Table of band gaps for crystals of space group Amm2

For 9 crystals of space group Amm2, the band gaps were calculated with HSE06@PBE in GPAW 26.7.0. The results follow. Prior to the calculations, each structure was relaxed using PBE. Unlike the other columns, the mean atomic mass requires no calculation, only the formula.

| crystal | mean atomic mass (u) | band gap (eV) |
|---|---|---|
| RbK5S6 | 39.4 | 2.5 |
| KLiTa2O6 | 50.4 | 4.2 |
| MgZn3O4 | 35.6 | 3.0 |
| RbLiTa2O6 | 55.0 | 4.3 |
| Mg3Zn5O8 | 33.0 | 3.4 |
| Ba2LaNbO6 | 60.2 | 4.3 |
| Mg2ZnCdO4 | 36.3 | 3.0 |
| RbLaHf2O6 | 67.7 | 5.5 |
| NaLiTa2O6 | 48.8 | 4.4 |

The largest band gap in the table belongs to RbLaHf2O6 (5.5 eV), the smallest to RbK5S6 (2.5 eV). Where the band gap is larger, the mean atomic mass is mostly higher too. The trend does not hold for Mg3Zn5O8 against RbK5S6. Although Mg3Zn5O8 has a larger band gap, 3.4 eV compared with 2.5 eV, its mean atomic mass of 33.0 u is lower than the 39.4 u of RbK5S6. Averaged over the 3 crystals that contain zinc, the band gap is 3.1 eV. The remaining crystals average 4.2 eV.